**Effective hole mass, minimum direct gap, effective electron mass and volume per atom for a set of crystals of three elements**

Consider 11 crystals of three elements. For each of them, effective hole mass, minimum direct gap, effective electron mass and volume per atom were calculated with LDA, using VASP, and the results are collected in the table.

| crystal | structure | hole mass (mₑ) | minimum direct gap (eV) | electron mass (mₑ) | volume per atom (Å³) |
|---|---|---|---|---|---|
| SiGeO4 | I-4m2 | 2.488 | 4.18 | 0.41 | 9.51 |
| CaSiN2 | I-42d | 1.248 | 4.13 | 1.35 | 11.61 |
| Al5GaN6 | P31m | 0.703 | 3.96 | 0.31 | 10.41 |
| Si3SnO8 | C2/m | 1.287 | 3.59 | 0.40 | 8.67 |
| TaNbO5 | Pmn2_1 | 2.199 | 2.57 | 0.49 | 13.58 |
| GaAlP2 | Pmc2_1 | 0.345 | 1.47 | 0.30 | 19.91 |
| Th2TeN2 | I4/mmm | 0.336 | 1.46 | 0.47 | 20.97 |
| GeSnC6 | P-42m | 0.422 | 0.88 | 0.53 | 9.27 |
| NaTlO2 | R-3m | 1.057 | 0.82 | 0.23 | 12.93 |
| ScIn5N6 | P31m | 0.388 | 0.78 | 0.14 | 14.89 |
| Al3In2As5 | R3m | 0.140 | 0.57 | 0.05 | 24.42 |

At the top of the range stands Al3In2As5, with a volume per atom of 24.42 Å³. At the bottom stands Si3SnO8, with 8.67 Å³. If the rows are compared pairwise, the one with the larger volume per atom usually has the smaller effective hole mass.

TaNbO5 runs against this trend. Its volume per atom is larger than that of GeSnC6 (13.58 Å³ against 9.27 Å³), yet its effective hole mass is larger (2.199 mₑ against 0.422 mₑ). Splitting the table helps. For the 3 crystals that contain silicon, the mean volume per atom is 9.93 Å³, and for the remaining ones it is 15.80 Å³.